Mean nearest-neighbour distance, formation energy, density of states near the Fermi level and density in a set of crystals of two elements

For 11 crystals of two elements the calculated mean nearest-neighbour distance, formation energy, density of states near the Fermi level and density are given below. The calculations used r2SCAN and were run in VASP 6.6.1.

| crystal | structure | mean nearest-neighbour distance (Å) | formation energy (eV/atom) | DOS within 0.2 eV of the Fermi level (states/eV per atom) | density (g/cm³) |
|---|---|---|---|---|---|
| Hf3Pt4 | I4/mmm | 2.7274 | -1.06 | 0.55 | 17.298 |
| ZrSi | Pnma | 2.6008 | -0.98 | 0.24 | 5.609 |
| V3Ir | Pm-3n | 2.4509 | -0.57 | 0.50 | 10.616 |
| CeIr5 | P6/mmm | 2.7079 | -0.39 | 1.15 | 17.509 |
| CdTe | NiAs type | 3.0557 | -0.37 | 0.21 | 6.984 |
| ThPb | I4_1/amd | 3.3117 | -0.37 | 0.89 | 11.835 |
| TaAl | P3m1 | 2.8507 | -0.04 | 0.66 | 10.017 |
| TiMo2 | cubic Laves | 2.7649 | 0.00 | 0.53 | 7.877 |
| AlAg | Cmmm | 2.7152 | 0.04 | 0.25 | 6.688 |
| AuO2 | rutile | 2.0162 | 0.07 | 0.28 | 10.680 |
| Bi2S3 | R-3m | 2.7526 | 0.30 | 0.18 | 6.964 |

Of all entries, CeIr5 shows the highest density of states near the Fermi level (1.15 states/eV per atom) and Bi2S3 the lowest (0.18 states/eV per atom). On the whole, the density rises with the density of states near the Fermi level: where the density of states near the Fermi level is higher, the density is mostly higher too. The tendency does not hold for ZrSi and Bi2S3. Although ZrSi has the higher density of states near the Fermi level, 0.24 states/eV per atom compared with 0.18 states/eV per atom, its density of 5.609 g/cm³ is lower than the 6.964 g/cm³ of Bi2S3. Comparing TaAl with AuO2 gives one more exception. The density of TaAl is lower than that of AuO2 (10.017 g/cm³ and 10.680 g/cm³), even though TaAl has the higher density of states near the Fermi level (0.66 states/eV per atom and 0.28 states/eV per atom).